The table lists the band gaps of 8 crystals that contain hydrogen, calculated with mTASK in VASP 6.6.1. Structural relaxation was performed with HSE06+D3 before the property calculations. The mean atomic mass is not a calculated quantity. It follows directly from the chemical formula.

| crystal | structure | band gap (eV) | mean atomic mass (u) |
|---|---|---|---|
| H4CSN2 | P2_1/c | 6.10 | 9.5 |
| H4SeCN2 | P2_1/c | 5.71 | 15.4 |
| H2C4SN | P2_1/c | 3.83 | 12.0 |
| HgH14C14N2Cl2O | P-1 | 2.78 | 14.6 |
| CdH14C14N2Cl2O | P-1 | 2.74 | 12.0 |
| ZnH14C14N2Cl2O | P-1 | 2.70 | 10.7 |
| H3C4S2NO | P-1 | 1.90 | 13.2 |
| H3C4S3N | P2_1/c | 1.17 | 14.7 |

Within this table, mean atomic mass does not follow band gap in any evident way. The band gap ranges from 1.17 eV for H3C4S3N to 6.10 eV for H4CSN2.

Mean band gap: 2.53 eV for the 4 crystals that contain oxygen, 4.20 eV for the rest. Moving down the group, the band gap grows without interruption (ZnH14C14N2Cl2O 2.70 eV, CdH14C14N2Cl2O 2.74 eV, HgH14C14N2Cl2O 2.78 eV).